# Lattice parameter a, density of states near the Fermi level and density computed for crystals of space group I4mm

Calculated lattice parameter a, density of states near the Fermi level and density of 9 crystals of space group I4mm (PBEsol, ABINIT 10.8.3). Unlike the other columns, the mean atomic mass is taken from the formula.

| crystal | a (Å) | DOS within 0.2 eV of the Fermi level (states/eV per atom) | mean atomic mass (u) | density (g/cm³) |
|---|---|---|---|---|
| Zr2HfNb2N5 | 3.159 | 0.34 | 62 | 9.157 |
| SnP | 3.823 | 0.25 | 75 | 5.725 |
| TiCu2AgMo | 2.692 | 0.90 | 76 | 8.914 |
| TiTa2SiC2 | 3.009 | 0.26 | 77 | 9.552 |
| Ta2VSiC2 | 2.984 | 0.41 | 77 | 9.893 |
| Ta2NbSiC2 | 3.069 | 0.29 | 84 | 10.165 |
| TiTaCu2Ag | 2.772 | 0.97 | 93 | 10.515 |
| TiCu2AgW | 2.713 | 0.86 | 93 | 10.923 |
| SnSb | 4.216 | 0.35 | 120 | 6.810 |

- The highest density of states near the Fermi level belongs to TiTaCu2Ag, at 0.97 states/eV per atom. The lowest density of states near the Fermi level belongs to SnP, at 0.25 states/eV per atom.
- In most cases a crystal with a higher density of states near the Fermi level has a smaller lattice parameter a.
- SnSb is an exception: its density of states near the Fermi level is higher than that of TiTa2SiC2 (0.35 states/eV per atom against 0.26 states/eV per atom), yet its lattice parameter a is larger (4.216 Å against 3.009 Å).
- Averaged over the 3 crystals that contain copper, the density of states near the Fermi level is 0.91 states/eV per atom. Over the others it is 0.32 states/eV per atom.